The table lists the distance to the site's neighbours, change in volume per atom and substitution energy of 12 arsenic-doped crystals, calculated with HSE06 in the unnamed plane-wave code.

```
crystal     crystal structure                      defect  mean distance to neighbours (Å)  change in volume (%)  substitution energy (eV)
AlAgO2               P6_3/mmc  As-doped, cell of 32 atoms                            2.075                 3.646                       7.4
In2O3                    R-3c  As-doped, cell of 30 atoms                            2.168                −0.142                       2.8
TaC                 rock salt  As-doped, cell of 54 atoms                            2.185                 0.092                       5.2
TiFe4Si3               P4/mmm  As-doped, cell of 32 atoms                            2.380                 0.988                       3.0
Sc3InN2              P6_3/mmc  As-doped, cell of 36 atoms                            2.504                 3.772                       3.1
Ga4SnSb2Te              I-42m  As-doped, cell of 32 atoms                            2.509                −1.922                       0.6
YSi2                 I4_1/amd  As-doped, cell of 30 atoms                            2.529                 1.188                       0.0
CaAu2Ge2               I4/mmm  As-doped, cell of 25 atoms                            2.681                 0.291                      −0.1
Ru                        hcp  As-doped, cell of 36 atoms                            2.692                 0.314                       0.5
Pd                        fcc  As-doped, cell of 27 atoms                            2.736                −0.058                      −1.9
Sn3PbTe4                 Cmmm  As-doped, cell of 32 atoms                            2.972                −2.220                       0.9
Y5Si3                P6_3/mcm  As-doped, cell of 32 atoms                            3.218                −0.296                      −1.3
```

The largest distance to the site's neighbours belongs to As-doped Y5Si3, the smallest to As-doped AlAgO2. As a rule, a larger distance to the site's neighbours goes with a lower substitution energy in this table. As-doped Sn3PbTe4 runs against this: its distance to the site's neighbours is larger than that of As-doped YSi2 (2.972 Å against 2.529 Å), but its substitution energy is higher (0.9 eV against 0.0 eV). The pure elements serve as the reservoir for exchanged atoms, and every defect is neutral.